For 13 crystals of four elements we computed the band gap, elastic constant C11 and elastic constant C44 with PBE in the unnamed code, and the results are collected in the table.

```
crystal             band gap (eV)  C11 (GPa)  C44 (GPa)
RbKCu2O3 (R-3m)               0.0      76.74          2
Hg2PbSe2S (P-3m1)             0.0      78.38         15
Mg3ZnSe3S (R3m)               2.2      80.68         17
LuInCu2O4 (P-3m1)             0.5     171.43         17
AlInCu2O4 (P-3m1)             0.6     184.22         26
YCd4BiO4 (P4/mmm)             0.0      98.29         27
TiZnCO (R3m)                  0.0     237.05         30
HfZnFe2O6 (R3)                0.8     276.88         41
Zn4SiGeO8 (I-4)               2.2     156.32         61
HfCd2SnO6 (R3)                1.8     287.20         75
ZrTiInN (P-6m2)               0.0     239.18         86
AlGaTeO6 (P-42_1m)            1.3     255.20        114
TaWMoN3 (R3)                  0.0     610.28        145
```

Among these crystals, RbKCu2O3 has the lowest elastic constant C44, 2 GPa, while TaWMoN3 has the highest elastic constant C44, 145 GPa. If you compare two crystals from the table, the one with the higher elastic constant C11 usually also has the higher elastic constant C44. The tendency does not hold for LuInCu2O4 and YCd4BiO4. The elastic constant C11 of LuInCu2O4 is higher, 171.43 GPa compared with 98.29 GPa, but its elastic constant C44, 17 GPa, is lower than that of YCd4BiO4, 27 GPa. Another exception appears when AlInCu2O4 is compared with Zn4SiGeO8. Although AlInCu2O4 has the higher elastic constant C11 of the two (184.22 GPa versus 156.32 GPa), its elastic constant C44 of 26 GPa is lower than the value of 61 GPa found for Zn4SiGeO8. Of the crystals in the table, 3 contain copper. Their mean elastic constant C44 is 15 GPa, while the others have a mean of 61 GPa.